# Calculated substitution energy and change in volume per atom for sulfur-doped crystals

The following substitution energy and change in volume per atom values were obtained from Quantum ESPRESSO 7.5 calculations with PBEsol. The set comprised 12 sulfur-doped crystals.

```json
[
  {"crystal": "Al4As3P", "crystal structure": "Pmm2", "defect": "S-doped, −2.4% biaxial strain in the (001) plane, cell of 32 atoms", "substitution energy (eV)": 0.28, "change in volume (%)": -0.1},
  {"crystal": "Hf2Mo2CN", "crystal structure": "Cmmm", "defect": "S-doped, cell of 24 atoms", "substitution energy (eV)": 2.46, "change in volume (%)": 3.9},
  {"crystal": "Rb2Te", "crystal structure": "antifluorite", "defect": "S-doped, cell of 24 atoms", "substitution energy (eV)": 0.00, "change in volume (%)": -3.2},
  {"crystal": "GaInP2", "crystal structure": "P-4m2", "defect": "S-doped, cell of 32 atoms", "substitution energy (eV)": 0.27, "change in volume (%)": 0.9},
  {"crystal": "LaY2N3", "crystal structure": "P-3m1", "defect": "S-doped, cell of 24 atoms", "substitution energy (eV)": -0.64, "change in volume (%)": 2.9},
  {"crystal": "Zr2HfCN2", "crystal structure": "P-3m1", "defect": "S-doped, cell of 24 atoms", "substitution energy (eV)": 0.11, "change in volume (%)": 2.9},
  {"crystal": "InAs", "crystal structure": "rock salt", "defect": "S-doped, cell of 32 atoms", "substitution energy (eV)": -1.24, "change in volume (%)": -0.5},
  {"crystal": "Zr3NbN4", "crystal structure": "Cmmm", "defect": "S-doped, cell of 32 atoms", "substitution energy (eV)": 2.50, "change in volume (%)": 3.0},
  {"crystal": "LiBr", "crystal structure": "rock salt", "defect": "S-doped, cell of 32 atoms", "substitution energy (eV)": 2.96, "change in volume (%)": -1.2},
  {"crystal": "Ti4NbN5", "crystal structure": "C2/m", "defect": "S-doped, cell of 30 atoms", "substitution energy (eV)": 2.90, "change in volume (%)": 3.7},
  {"crystal": "KCl", "crystal structure": "rock salt", "defect": "S-doped, cell of 32 atoms", "substitution energy (eV)": 3.63, "change in volume (%)": 0.5},
  {"crystal": "Ge3N4", "crystal structure": "Fd-3m", "defect": "S-doped, cell of 28 atoms", "substitution energy (eV)": 2.44, "change in volume (%)": 4.9}
]
```

The substitution energy did not follow the change in volume per atom in any evident way. The substitution energy was highest for S-doped KCl (3.63 eV) and lowest for S-doped InAs (-1.24 eV). The defects were treated as neutral. Energies were referenced to exchange of atoms with the pure elements.